The table lists the density, lattice parameter c and mean nearest-neighbour distance of 10 crystals of space group P6_222. All values were calculated with CHGNet 0.3.0 in the chgnet package.

| crystal | density (g/cm³) | c (Å) | mean nearest-neighbour distance (Å) |
|---|---|---|---|
| MoSi2 | 6.20 | 6.65 | 2.575 |
| BeF2 | 2.09 | 5.36 | 1.560 |
| TaSi2 | 8.95 | 6.59 | 2.579 |
| NbPb2 | 11.71 | 7.94 | 3.078 |
| CrSi2 | 5.03 | 6.31 | 2.461 |
| GeO2 | 3.44 | 5.88 | 1.750 |
| MgF2 | 1.58 | 6.21 | 1.880 |
| SiO2 | 2.37 | 5.57 | 1.623 |
| ZnF2 | 2.56 | 6.48 | 1.914 |
| WSi2 | 9.76 | 6.57 | 2.558 |

The lattice parameter c ranges from 5.36 Å for BeF2 to 7.94 Å for NbPb2. Crystals with a larger mean nearest-neighbour distance mostly have a larger lattice parameter c as well. This is a tendency, not a strict rule. Against this tendency, the lattice parameter c of TaSi2 (6.59 Å) is smaller than that of MoSi2 (6.65 Å), although TaSi2 has a larger mean nearest-neighbour distance (2.579 Å against 2.575 Å). For CrSi2 6.31 Å, MoSi2 6.65 Å, WSi2 6.57 Å, a single element moves down its group. The lattice parameter c does not follow a single direction.